For 13 crystals that contain silver I ran r2SCAN calculations in the unnamed plane-wave code. The table gives the resulting volume per atom, density and formation energy. I took the mean atomic mass from the formula, not from the calculations.

```
crystal             mean atomic mass (u)  volume per atom (Å³)  density (g/cm³)  formation energy (eV/atom)
Zn2AlAgO4 (I-42m)                     41                 12.11            5.648                       -1.82
Al2GaAg3S6 (P31m)                     53                 18.54            4.775                       -0.74
Ag2GePbO4 (P-3m1)                     70                 15.25            7.617                       -0.64
In2AgAsSe2 (I-4m2)                    95                 28.25            5.588                       -0.48
Ag2GeS3 (Cc)                          64                 22.23            4.788                       -0.31
In8Ag3Au (Pm-3m)                     120                 23.94            8.317                       -0.12
AgAu7 (Fm-3m)                        186                 17.49           17.645                       -0.03
Ag5AuSn2 (Pmm2)                      122                 18.84           10.726                        0.00
AgPt5 (P4/mmm)                       181                 15.58           19.246                        0.00
In4Ag (I4/mmm)                       113                 23.87            7.890                        0.01
GaInAg2 (P4/mmm)                     100                 18.79            8.841                        0.05
InNi2Ag (F-43m)                       85                 14.50            9.738                        0.14
AgSiPb (P6_3/mmc)                    114                 21.76            8.729                        0.52
```

Crystals with a higher formation energy mostly have a higher density too. One exception: AgSiPb has a higher formation energy than AgPt5, 0.52 eV/atom against 0.00 eV/atom, but its density is lower, 8.729 g/cm³ against 19.246 g/cm³.

Some of these crystals exist only on paper. Whether all of them can be made is not something these calculations show.